### Computed elastic constant C44 and volume per atom for a set of crystals of space group P4/mmm

This section turns to 13 crystals of space group P4/mmm, whose elastic constant C44 and volume per atom were computed with MEAM as implemented in LAMMPS 22 Jul 2025 and are listed in the table that follows.

```
crystal	C44 (GPa)	volume per atom (Å³)
Fe4Co3Ni	144.91	11.627
Fe7Co4Ni3	133.20	11.579
Fe2CoNi	127.70	11.557
MnFe6Co	126.21	11.734
MnCo3	111.12	11.191
FeCo6Ni7	109.34	11.188
MnFeCo6	103.04	11.244
Mn2FeNi9	98.14	11.273
Mn4Co3Ni	91.34	11.436
Mn3Co2Ni	90.92	11.454
Mn3Fe2Ni5	89.78	11.685
Fe3CoNi2	85.36	11.470
MnFe2Ni3	75.93	11.564
```

Within this set, Fe4Co3Ni has the highest elastic constant C44, at 144.91 GPa, whereas MnFe2Ni3 has the lowest elastic constant C44, at 75.93 GPa. For the crystals considered here, knowing the volume per atom says little about the elastic constant C44, as no consistent relation between them can be seen.